For 9 point defects in crystals that contain aluminium, the distance to the site's neighbours and change in volume per atom were calculated with PET-OMat-S using UPET 0.3.1, and the results are collected in the table below.

```
crystal     crystal structure                                           defect  mean distance to neighbours (Å)  change in volume (%)
Ba2TaAlO6               Fm-3m                       Cd-doped, cell of 40 atoms                           2.1754                  4.72
Al5GaN6                    R3                                          16.7% C                           1.9745                  2.92
Al3Ga3P2N4                 Cm                       Sb-doped, cell of 36 atoms                           2.5453                  2.15
AlGaO3                   C2/m                                         16.7% Zn                           1.9399                  1.88
AlGaAu                  I-4m2  25% Ag, +4.5% biaxial strain in the (001) plane                           2.6693                  0.22
Al2Fe                  I4/mmm                       Ga-doped, cell of 27 atoms                           2.7386                  0.16
Nb2AlCu                  Pmmm  25% Ga, −0.5% biaxial strain in the (001) plane                           2.8252                  0.00
Al5GaP6                    Pm                        S-doped, cell of 24 atoms                           2.4536                 -0.46
Mg4AlSb                  R-3m                       Li-doped, cell of 24 atoms                           3.0951                 -0.63
```

The change in volume per atom ranges from -0.63 % for Li-doped Mg4AlSb up to 4.72 % for Cd-doped Ba2TaAlO6. There is a general tendency for the change in volume per atom to be smaller where the distance to the site's neighbours is larger, although the pattern is not strict. One departure from the trend involves Cd-doped Ba2TaAlO6 and AlGaO3 with 16.7% Zn. The distance to the site's neighbours is 2.1754 Å for Cd-doped Ba2TaAlO6 and 1.9399 Å for AlGaO3 with 16.7% Zn, whereas the change in volume per atom is 4.72 % and 1.88 % respectively, so the change in volume per atom of Cd-doped Ba2TaAlO6 is larger despite its larger distance to the site's neighbours.